Below are the mean nearest-neighbour distance, band gap and density of 9 crystals that contain potassium. None of these values is measured: each was calculated with optB88-vdW, using SIESTA 5.4.2.

\begin{tabular}{lrrrr}
\hline
crystal & structure & mean nearest-neighbour distance (Å) & band gap (eV) & density (g/cm³) \\
\hline
KBi2 & cubic Laves & 3.6051 & 0.000 & 6.8 \\
KS & NiAs type & 3.1705 & 0.000 & 2.1 \\
K5Br2Cl3 & Immm & 3.1593 & 4.673 & 2.3 \\
KPbCl3 & cubic perovskite & 3.0704 & 2.162 & 3.2 \\
K2MgCl4 & I4/mmm & 2.6439 & 4.967 & 2.2 \\
KMg2AsS & I-4m2 & 2.5958 & 1.072 & 2.2 \\
KNa3F4 & Pm-3m & 2.4536 & 5.584 & 2.6 \\
K2SrTa2O7 & I4/mmm & 2.1524 & 2.010 & 6.1 \\
K2IrF6 & P-3m1 & 2.1396 & 0.000 & 5.0 \\
\hline
\end{tabular}

Knowing the density of a crystal in this table tells us little about its band gap.